## Overview of density, lattice parameter b and lattice parameter c in crystals of space group P2_1/m that contain oxygen

The table lists the density, lattice parameter b and lattice parameter c of 8 crystals of space group P2_1/m that contain oxygen, calculated with PBE in GPAW.

```
crystal  density (g/cm³)  b (Å)  c (Å)
LaLuO3              8.10   3.77  6.629
HfSiO4              6.75   3.63  6.890
HfSnO4              8.34   3.49  7.325
MgSn2O3             4.55   3.98  8.833
BaCNClO             3.54   4.54  8.087
HfGeO4              7.37   3.70  7.041
ZrTiO4              5.06   3.44  7.427
ZrGeO4              5.26   3.72  7.042
```

The lattice parameter c mostly decreases as the density increases, with some exceptions. HfSnO4 is an exception to this: its density is higher than that of HfSiO4 (8.34 g/cm³ against 6.75 g/cm³), yet its lattice parameter c is larger (7.325 Å against 6.890 Å). The largest and smallest values of lattice parameter c are found for MgSn2O3 (8.833 Å) and LaLuO3 (6.629 Å) respectively.